Calculated electron affinity and minimum direct gap for films with (110) faces

I ran PBEsol calculations in the unnamed code for 21 films with (110) faces and collected their electron affinity and minimum direct gap in the table below.

```
crystal        crystal structure              film  electron affinity (eV)  minimum direct gap (eV)
Cs2SiF6(110)               Fm-3m            12.5 Å                   1.218                    6.570
SrCl2(110)              fluorite            12.2 Å                   1.514                    4.609
SiGeO4(110)               C222_1            10.0 Å                   4.319                    3.862
LaNbO4(110)                 C2/c             9.8 Å                   1.422                    3.670
ZrTiO4(110)                 C2/m             7.4 Å                   3.847                    3.384
TiO2(110)                   Pbcn             7.0 Å                   4.634                    2.988
LiH(110)               rock salt            12.6 Å                   1.496                    2.694
Ca3CdO4(110)              P4/mmm             9.5 Å                   2.279                    2.218
GaAlN2(110)               P4/mmm             4.1 Å                   3.346                    2.049
GaN(110)             zinc blende             4.9 Å                   4.335                    1.742
GaP(110)             zinc blende             9.6 Å                   4.466                    1.603
GeO2(110)                 rutile            15.7 Å                   6.371                    1.453
GaInP2(110)               Pmn2_1            10.7 Å                   3.548                    1.297
GaAlAs2(110)               I-42d            18.0 Å                   4.306                    1.290
MgHgTe2(110)               I-42d            13.7 Å                   4.086                    1.278
K2O(110)            antifluorite            11.2 Å                   1.344                    1.256
HfCu2Se3(110)               C2/m            11.2 Å                   4.564                    0.801
Sr2ZnAsP(110)             Cmc2_1            16.3 Å                   2.017                    0.727
Mg2C(110)           antifluorite            15.3 Å                   3.383                    0.644
InAs(110)            zinc blende            10.8 Å                   4.231                    0.635
Ge3Sn(110)                  C2/m  11.9 Å, H-capped                   3.955                    0.438
```

GeO2(110) has the largest electron affinity in the table, 6.371 eV, and Cs2SiF6(110) has the smallest electron affinity, 1.218 eV. Set side by side, the electron affinities and minimum direct gaps of these crystals show no clear pattern.